Calculated maximum shift of a host atom, defect formation energy and outward shift of the neighbours for point defects in crystals that contain lutetium

Here are 8 point defects in crystals that contain lutetium. For each I give the maximum shift of a host atom, defect formation energy and outward shift of the neighbours as I calculated them at the MACE-MPA-0 level with MACE 0.3.16.

| crystal | crystal structure | defect | max. shift of a host atom (Å) | defect formation energy (eV) | mean outward shift of neighbours (Å) |
|---|---|---|---|---|---|
| RbLuO2 | R-3m | O vacancy, cell of 27 atoms | 0.184 | 6.2 | 0.184 |
| LuScTa2O8 | P2 | Sc-on-Ta antisite (site 2 of 2), cell of 24 atoms | 0.121 | 3.6 | 0.088 |
| LuAl8Cu4 | I4/mmm | Al-on-Cu antisite, cell of 26 atoms | 0.064 | 1.0 | 0.042 |
| LuAl3O6 | R3 | Lu vacancy, cell of 39 atoms | 0.168 | 11.4 | 0.109 |
| LuSi2 | P6/mmm | Lu vacancy, cell of 35 atoms | 0.049 | 1.4 | -0.036 |
| LuScNi2Sb2 | R3m | Sc-on-Lu antisite, cell of 24 atoms | 0.028 | 0.0 | -0.025 |
| Lu2CdS4 | spinel | Cd vacancy, cell of 27 atoms | 0.047 | 2.6 | 0.037 |
| RbLuSe2 | R-3m | Se vacancy, cell of 27 atoms | 0.205 | 4.0 | 0.205 |

The maximum shift of a host atom ranges from 0.028 Å for the Sc-on-Lu antisite in LuScNi2Sb2 up to 0.205 Å for the Se vacancy in RbLuSe2. Where the maximum shift of a host atom is larger, the outward shift of the neighbours is mostly larger as well. The Lu vacancy in LuSi2 and the Sc-on-Lu antisite in LuScNi2Sb2 don't fit the trend. Although the Lu vacancy in LuSi2 has the larger maximum shift of a host atom (0.049 Å versus 0.028 Å), its outward shift of the neighbours is smaller: -0.036 Å against -0.025 Å. Among the 3 crystals that contain oxygen, the mean maximum shift of a host atom is 0.158 Å, compared with 0.079 Å for the remaining ones. The defects are neutral, and their energies are for atoms exchanged with the pure elements.